Calculations with LDA in VASP 6.6.1 gave the volume per atom and formation energy listed here for 8 crystals that contain aluminium. Unlike the other columns, the mean atomic mass was fixed by the formula alone.

| crystal | structure | volume per atom (Å³) | mean atomic mass (u) | formation energy (eV/atom) |
|---|---|---|---|---|
| LuAlGa2S6 | R3 | 18.605 | 53 | −1.1293 |
| AlP | NiAs type | 15.673 | 29 | −0.4270 |
| Sc3Al2N5 | I4/mmm | 9.969 | 26 | −1.8970 |
| Al8Cu3Rh | C2 | 14.357 | 42 | −0.3230 |
| AlGaO3 | R-3 | 8.913 | 29 | −2.8660 |
| Al3In3As2N4 | P3m1 | 16.325 | 53 | −0.4036 |
| AlCu6Ir | R-3m | 11.764 | 75 | 0.0053 |
| Al2GaAg3Se6 | C2 | 23.483 | 77 | −0.4812 |

As a tendency, crystals with a higher mean atomic mass also showed a larger volume per atom. AlCu6Ir and AlP went against this. AlCu6Ir had the higher mean atomic mass, 75 u against 29 u, but its volume per atom, 11.764 Å³, was smaller than the 15.673 Å³ of AlP.